## Calculated density, formation energy and effective hole mass of crystals of space group P6_3mc

For 8 crystals of space group P6_3mc, the density, formation energy and effective hole mass were calculated with PBEsol using VASP 6.6.1, and the results are gathered in the following table.

| crystal | density (g/cm³) | formation energy (eV/atom) | hole mass (mₑ) |
|---|---|---|---|
| CaInAsO | 4.9 | -1.4561 | 0.2 |
| ZnCdSe2 | 5.5 | -0.5851 | 0.2 |
| NaLi2Sb | 2.9 | -0.5412 | 0.4 |
| Na2LiSb | 2.8 | -0.4405 | 0.3 |
| K5AuAsP | 3.2 | -0.3969 | 2.5 |
| LiRuN | 5.5 | -0.1659 | 0.6 |
| KBeSb | 3.1 | -0.1078 | 0.3 |
| VAlC2 | 3.7 | 0.1602 | 1.3 |

In this table, the effective hole mass and the density do not appear to be related in any clear way.